**The mean nearest-neighbour distance and elastic constant C44 of crystals of four elements compared**

The mean nearest-neighbour distance and elastic constant C44 of 10 crystals of four elements were calculated with PET-MAD-S 1.6+D3(BJ) in UPET 0.3.1, and the results are collected in the following table.

| crystal | structure | mean nearest-neighbour distance (Å) | C44 (GPa) |
|---|---|---|---|
| Cs2CdCl2F2 | P4/mmm | 2.63 | 0.5 |
| SrPbI2F2 | R-3m | 2.85 | 1.8 |
| ZrSn4Se2S8 | P3m1 | 2.59 | 10.2 |
| CsLaNF | R3m | 2.64 | 18.4 |
| Ba2SnPbF8 | P4mm | 2.34 | 19.1 |
| V2MoSiO10 | P-4 | 1.67 | 32.6 |
| Ga3SbAsP | P3m1 | 2.43 | 35.3 |
| Al3GaAs3P | R3m | 2.41 | 36.7 |
| Al3GaIn2N6 | P31m | 1.93 | 77.5 |
| Y2ScInN4 | R3m | 2.34 | 95.9 |

Of all the crystals in the table, Y2ScInN4 has the highest elastic constant C44, 95.9 GPa, and Cs2CdCl2F2 the lowest, 0.5 GPa. As a rule, though not without exceptions, a higher elastic constant C44 goes together with a smaller mean nearest-neighbour distance in this table. One exception is Y2ScInN4 compared with V2MoSiO10. Its elastic constant C44 of 95.9 GPa exceeds the 32.6 GPa of V2MoSiO10, while its mean nearest-neighbour distance of 2.34 Å is larger than the 1.67 Å of V2MoSiO10. Likewise, Ga3SbAsP has a higher elastic constant C44 than Ba2SnPbF8 (35.3 GPa versus 19.1 GPa), but its mean nearest-neighbour distance is larger, with 2.43 Å for Ga3SbAsP compared with 2.34 Å for Ba2SnPbF8. If we split the table, the 3 crystals that contain nitrogen come to a mean elastic constant C44 of 63.9 GPa, and the remaining ones to 19.5 GPa.